The numbers below are calculated, not measured: change in volume per atom, density of states near the Fermi level and distance to the site's neighbours for 7 point defects in crystals that contain silicon, obtained with PBE in CP2K 2026.2.

```
crystal    crystal structure                      defect  change in volume (%)  DOS within 0.4 eV of the Fermi level (states/eV per atom)  mean distance to neighbours (Å)
Ni5Pt3Si4               P3m1                    8.33% Bi                   5.1                                                       0.41                            2.838
Si3Pb                    R3m                    16.7% As                   3.4                                                       0.38                            2.685
WSiGe                 P4/mmm                      25% Zn                   1.2                                                       0.33                            2.701
PtSi                    Pnma                    6.25% Ge                   0.7                                                       0.26                            2.692
PdPt3Si4                Amm2                    8.33% Co                  -1.6                                                       0.16                            2.404
Si3C                    C2/m                       25% B                   0.5                                                       0.11                            1.683
SiGe2Sn                 P3m1  Al-doped, cell of 36 atoms                   0.3                                                       0.11                            2.546
```

The change in volume per atom ranges from -1.6 % for PdPt3Si4 with 8.33% Co up to 5.1 % for Ni5Pt3Si4 with 8.33% Bi. There is a general tendency for the change in volume per atom to be larger when the density of states near the Fermi level is higher, but it is a tendency, not a strict rule. For PdPt3Si4 with 8.33% Co and Si3C with 25% B, the density of states near the Fermi level is 0.16 states/eV per atom and 0.11 states/eV per atom, and the change in volume per atom is -1.6 % and 0.5 %. Here the crystal with the higher density of states near the Fermi level has the smaller change in volume per atom, against the tendency.